### Surface energy and mean nearest-neighbour distance of films that contain nickel

Calculations with PET-OMat-S in UPET provide the surface energy and mean nearest-neighbour distance of the 9 films that contain nickel compiled below.

```
crystal           crystal structure    film  surface energy (J/m²)  mean nearest-neighbour distance (Å)
NiAs2(001)                     Pnnm   8.9 Å                   0.96                                2.299
CoNiSi3Ge(11-20)                R3m   5.8 Å                   1.33                                2.334
Ni6Pt(11-20)                   R-3m   3.8 Å                   2.22                                2.386
Al2NiRu(110)                 P4/mmm  10.5 Å                   1.88                                2.513
FeCoNi(11-20)                  P3m1   3.8 Å                   2.36                                2.351
TiAlNi2(110)                Heusler   8.3 Å                   1.84                                2.462
Co2NiIr(100)                 P2_1/m   5.1 Å                   2.53                                2.403
Al2CoNi(110)                 P4/mmm   4.0 Å                   1.84                                2.481
Ni2B(101)                    I4/mcm   6.5 Å                   2.28                                2.025
```

Sorting the crystals by mean nearest-neighbour distance does not produce any clear ordering in surface energy. CoNiSi3Ge(11-20) and FeCoNi(11-20) have nearly the same mean nearest-neighbour distance (2.334 Å and 2.351 Å), but their surface energy differs clearly: 1.33 J/m² against 2.36 J/m².